### Crystals that contain calcium: band gaps

For 14 crystals that contain calcium, band gaps as calculated with HSE03 using VASP. Prior structure relaxation: PBEsol. The mean atomic mass is not calculated but taken from the formula.

| crystal | structure | band gap (eV) | mean atomic mass (u) |
|---|---|---|---|
| SrCaF4 | P4/mmm | 8.83 | 34 |
| CaO | rock salt | 5.04 | 28 |
| SrCaHf2O6 | Fm-3m | 5.03 | 58 |
| CaMg3O4 | Pm-3m | 5.01 | 22 |
| SrCaZr2O6 | Fm-3m | 4.64 | 41 |
| CaTaSbO6 | F-43m | 4.60 | 49 |
| Ca2VBO6 | R3 | 4.10 | 24 |
| CaSnPbCl6 | P312 | 3.58 | 64 |
| BaCaTi2O6 | Fm-3m | 2.99 | 37 |
| SrCaSn2O6 | Fm-3m | 2.95 | 46 |
| SrCaMg4Sb4 | C2/m | 1.26 | 71 |
| Ca3SbN | Pm-3m | 0.92 | 51 |
| Ca3PbO | Pm-3m | 0.24 | 69 |
| Ca3TlN | Pm-3m | 0.00 | 68 |

Band gap is largest for SrCaF4 (8.83 eV) and smallest for Ca3TlN (0.00 eV). Where mean atomic mass is higher, band gap is mostly smaller.

Against the trend, SrCaHf2O6 has a higher mean atomic mass than BaCaTi2O6, 58 u against 37 u, while its band gap of 5.03 eV is larger than the 2.99 eV of BaCaTi2O6. The same holds for SrCaF4 against CaMg3O4, where the mean atomic mass is higher for SrCaF4 (34 u against 22 u) while the band gap is larger (8.83 eV against 5.01 eV).